For 10 crystals that contain titanium, the minimum direct gaps were calculated with WC using Elk 10.4.9, and the results are gathered in the following table. Structural relaxation had been performed earlier with PBEsol, and the resulting crystal structures were used as they were. The mean atomic mass requires no calculation, since it is fixed by the chemical formula alone.

```
crystal                    mean atomic mass (u)  minimum direct gap (eV)
SrTiO3 (cubic perovskite)                  36.7                      2.2
TiPdSi (half-Heusler)                      60.8                      1.5
PbTiO3 (P4mm)                              60.6                      2.2
PbTiO3 (cubic perovskite)                  60.6                      1.6
TiSiC2 (P3m1)                              25.0                      1.0
TiNiSn (half-Heusler)                      75.1                      1.2
TiNiGe (half-Heusler)                      59.7                      1.4
TiSnPb2O6 (I4/m)                           67.7                      2.3
Cs2TiCl6 (Fm-3m)                           58.5                      2.3
TiNiSi (half-Heusler)                      44.9                      1.3
```

For the crystals considered here, knowing the minimum direct gap says little about the mean atomic mass, as no consistent relation between them can be seen. The 4 crystals that contain oxygen have a mean minimum direct gap of 2.1 eV, while the remaining ones have a mean of 1.4 eV.